The table lists the effective electron mass and density of 10 crystals that contain phosphorus, calculated with r2SCAN in VASP.

```
crystal        structure  electron mass (mₑ)  density (g/cm³)
AgPO3                R3m                 0.5             4.52
Si2PN3              P2_1                 0.5             3.30
Al8In2Sb4AsP5         Cm                 0.4             3.86
Ga4In2As3P3           Cm                 0.1             4.92
Zn3P2           P4_2/nmc                 0.2             4.69
AlIn3SbP3           Pmm2                 0.1             4.62
Al3SbAsP              Cm                 0.3             3.55
AlGa2In2As4P          Cm                 0.1             4.95
GaIn2AsP2             Cc                 0.1             4.91
MgAs2P2           P2_1/c                 0.4             3.63
```

The density and the effective electron mass tend to move in opposite directions. Where the density is higher, the effective electron mass is mostly smaller. One exception is AgPO3 against Al3SbAsP: AgPO3 has the higher density (4.52 g/cm³ against 3.55 g/cm³), yet its effective electron mass is larger (0.5 mₑ against 0.3 mₑ). Of all entries, AlGa2In2As4P has the highest density (4.95 g/cm³). The lowest belongs to Si2PN3 (3.30 g/cm³). Mean density: 4.93 g/cm³ for the 3 crystals that contain gallium, 4.02 g/cm³ for the rest.

Calculations of this kind say nothing about whether each crystal can be made, and some of these crystals exist only on paper.